## Values of band gap, surface energy and maximum atomic spin moment across films that contain antimony

The table below lists the band gap, surface energy and maximum atomic spin moment of 7 films that contain antimony, all calculated with PBEsol in GPAW.

```
crystal       crystal structure    film  band gap (eV)  surface energy (J/m²)  max. spin moment of an atom (μB)
Mn2Sb(100)               P4/nmm   7.7 Å            0.0                  1.398                             3.181
TiFeSb(110)        half-Heusler  10.4 Å            0.0                  1.702                             1.636
InCo2Sb(100)               P2_1   9.9 Å            0.0                  1.349                             1.089
RbMnSb(100)              P4/nmm  11.5 Å            0.0                  0.415                             3.758
CeAuSb2(100)             P4/nmm   6.6 Å            0.0                  0.987                             0.553
NaMnSb(100)              P4/nmm  10.8 Å            0.0                  0.641                             3.423
CrSb2(001)                 Pnnm   4.7 Å            0.0                  0.860                             3.218
```

Where the surface energy is higher, the maximum atomic spin moment is usually smaller. Take Mn2Sb(100) (surface energy 1.398 J/m², maximum atomic spin moment 3.181 μB) and CeAuSb2(100) (surface energy 0.987 J/m², maximum atomic spin moment 0.553 μB). The first has the higher surface energy, but its maximum atomic spin moment is larger, which goes against the trend.

The mean surface energy is 0.818 J/m² among the 3 crystals that contain manganese and 1.224 J/m² among the rest. The surface energy ranges from 0.415 J/m² for RbMnSb(100) up to 1.702 J/m² for TiFeSb(110).